### Crystals of two elements: density and volume per atom

For 8 crystals of two elements, the density and volume per atom were computed at the PBEsol level in VASP 6.6.1 and are listed here. The mean atomic mass was not a result of the calculations. It follows from the formula.

```
crystal             density (g/cm³)  mean atomic mass (u)  volume per atom (Å³)
Al2O3 (R-3)                     3.8                    20                  9.00
Si4Pb (R3m)                     4.6                    64                 23.30
Al2Ni (C2/m)                    4.7                    38                 13.21
LaAs (P6_3/mmc)                 5.1                   107                 34.84
GaNi2 (P6/mmm)                  9.0                    62                 11.55
ScRh3 (Cu3Au type)             10.1                    88                 14.52
IrRu4 (Cm)                     14.7                   119                 13.46
CrW3 (Fm-3m)                   17.1                   151                 14.68
```

The volume per atom was largest for LaAs (34.84 Å³) and smallest for Al2O3 (9.00 Å³). As a tendency, a higher mean atomic mass went with a larger volume per atom in this table. IrRu4 and Si4Pb went against the tendency. The mean atomic mass was higher for IrRu4 (119 u) than for Si4Pb (64 u), while the volume per atom of IrRu4 (13.46 Å³) was smaller than that of Si4Pb (23.30 Å³).